The table gives the work function and density of states near the Fermi level of 6 films that contain sodium, all of which I computed at the PBE level using GPAW.

| crystal | crystal structure | film | work function (eV) | DOS within 0.2 eV of the Fermi level (states/eV per atom) |
|---|---|---|---|---|
| NaBi(110) | – | 7 Å, Na at the surface | 3.786 | 0.9 |
| NaHg(001) | Cmcm | 5.4 Å | 2.797 | 0.4 |
| BaNa9(11-20) | P-6m2 | 5.8 Å | 2.653 | 0.7 |
| NaIn2(10-11) | P6/mmm | 8.3 Å | 3.260 | 0.5 |
| NaSn2As2(11-20) | R-3m | 4.1 Å | 4.219 | 0.5 |
| Na2GaFe2As(100) | – | 8 Å, Ga at the surface | 3.322 | 0.7 |

No consistent trend links the density of states near the Fermi level to the work function among these crystals. NaSn2As2(11-20) shows the largest work function in the table, 4.219 eV, while BaNa9(11-20) shows the smallest, 2.653 eV.